### Table of crystals of three elements with their computed elastic constant C44, volume per atom, elastic constant C13 and elastic constant C11

For 7 crystals of three elements we calculated the elastic constant C44, volume per atom, elastic constant C13 and elastic constant C11 with MACE-MPA-0 in MACE, and the table collects the results.

```
crystal,C44 (GPa),volume per atom (Å³),C13 (GPa),C11 (GPa)
Mn2InAu (P4/mmm),55.8,17.1,79,84.62
Si8Ge3Sn (P3m1),35.4,22.3,38,129.35
Hf2CN4 (P-3m1),25.6,12.2,105,222.55
SrCaBr4 (R-3m),19.6,32.5,28,41.10
CdCuO2 (P4/mmm),14.3,12.0,72,260.85
TiAlIr2 (P4/mmm),92.8,14.5,218,380.99
FeCuSe2 (P3m1),11.9,21.4,48,61.81
```

The volume per atom is largest for SrCaBr4 (32.5 Å³) and smallest for CdCuO2 (12.0 Å³). If you sort by elastic constant C11, the volume per atom tends to drop as you go along. It is a tendency, not a strict rule. One pair that breaks the pattern is Si8Ge3Sn and Mn2InAu. The elastic constant C11 of Si8Ge3Sn is 129.35 GPa and that of Mn2InAu is 84.62 GPa, yet the volume per atom of Si8Ge3Sn, 22.3 Å³, is larger than the 17.1 Å³ of Mn2InAu.